**Table of band gap, refractive index, birefringence and elastic constant C44 for crystals that contain rubidium**

The calculations used r2SCAN as implemented in the unnamed code. They were carried out for 7 crystals that contain rubidium. The table gives the resulting band gap, refractive index, birefringence and elastic constant C44.

| crystal | band gap (eV) | long-wavelength refractive index | birefringence, extraordinary less ordinary index | C44 (GPa) |
|---|---|---|---|---|
| Rb2KTaNb2O9 (P3m1) | 2.8 | 2.192 | −0.0942 | 26 |
| Rb2KTa2NbO9 (P3m1) | 2.8 | 2.200 | −0.0646 | 29 |
| Rb2KTa3O9 (P3m1) | 2.8 | 2.199 | −0.0340 | 35 |
| RbF (rock salt) | 6.4 | 1.427 | 0.0000 | 9 |
| RbCdF3 (cubic perovskite) | 4.0 | 1.517 | 0.0000 | 18 |
| Rb2SnCl6 (Fm-3m) | 3.0 | 1.654 | 0.0000 | 10 |
| ThRb2F6 (P-62m) | 7.1 | 1.513 | 0.0300 | 16 |

No crystal in the table exceeds the elastic constant C44 of Rb2KTa3O9, which is 35 GPa. None falls below that of RbF, which is 9 GPa. Crystals with a higher elastic constant C44 mostly have a higher refractive index as well. Rb2KTa3O9 does not fit this pattern when set beside Rb2KTa2NbO9. Its elastic constant C44 is higher, 35 GPa against 29 GPa. Its refractive index is lower, 2.199 against 2.200. Taken together, the 3 crystals that contain potassium average 30 GPa in elastic constant C44. The remaining crystals average 13 GPa.